## Table of tin-doped crystals: substitution energy and change in volume per atom

The table lists the substitution energy and change in volume per atom of 20 tin-doped crystals. All values were calculated with PBEsol in the unnamed code.

```
crystal      crystal structure                      defect  substitution energy (eV)  change in volume (%)
WMo3N4                      Cm  Sn-doped, cell of 32 atoms                      4.27                   1.9
CoSi2                 fluorite  Sn-doped, cell of 24 atoms                      4.07                   7.1
ZnSe                  wurtzite  Sn-doped, cell of 36 atoms                      1.80                   2.9
AlFeCo2                Heusler  Sn-doped, cell of 32 atoms                      1.39                   2.0
Ga4FeCo3                P4/mmm  Sn-doped, cell of 32 atoms                      1.04                   1.8
HfSi2                     Cmcm  Sn-doped, cell of 30 atoms                      0.91                   1.9
Al2Ga4Sb5As               P3m1  Sn-doped, cell of 48 atoms                      0.88                   0.0
TiNbAl2Ru4                R-3m  Sn-doped, cell of 32 atoms                      0.72                   1.3
YSi3                    I4/mmm  Sn-doped, cell of 32 atoms                      0.64                   2.0
LaAlNi4                  P-6m2  Sn-doped, cell of 36 atoms                      0.59                   1.6
AlInSbP                    R3m  Sn-doped, cell of 28 atoms                      0.48                  -0.6
VGaC2                       Cm  Sn-doped, cell of 40 atoms                      0.36                   1.3
GaTe                 rock salt  Sn-doped, cell of 54 atoms                      0.20                   1.0
IrGe4                   P3_121  Sn-doped, cell of 30 atoms                      0.17                   1.5
BaSi2                   P4_332  Sn-doped, cell of 48 atoms                      0.10                   1.3
As                        R-3m  Sn-doped, cell of 32 atoms                      0.02                   0.6
Zr3Nb2Ga3             P6_3/mcm  Sn-doped, cell of 32 atoms                      0.02                   1.3
Y5Si3                 P6_3/mcm  Sn-doped, cell of 32 atoms                      0.00                   1.3
InAgO2                    R-3m  Sn-doped, cell of 28 atoms                     -0.09                   0.8
Ba2MgGa7                 P-4m2  Sn-doped, cell of 40 atoms                     -0.21                   0.6
```

When the crystals are compared, a larger change in volume per atom is usually matched by a higher substitution energy. Sn-doped IrGe4 is an exception. Its change in volume per atom is larger than that of Sn-doped Al2Ga4Sb5As (1.5 % against 0.0 %). Yet its substitution energy, 0.17 eV, is lower than that of Sn-doped Al2Ga4Sb5As, 0.88 eV. Averaged over the 3 crystals that contain cobalt, the change in volume per atom is 3.6 %. Averaged over the others, it is 1.2 %. Of all entries, the change in volume per atom of Sn-doped CoSi2 is largest (7.1 %). That of Sn-doped AlInSbP is smallest (-0.6 %).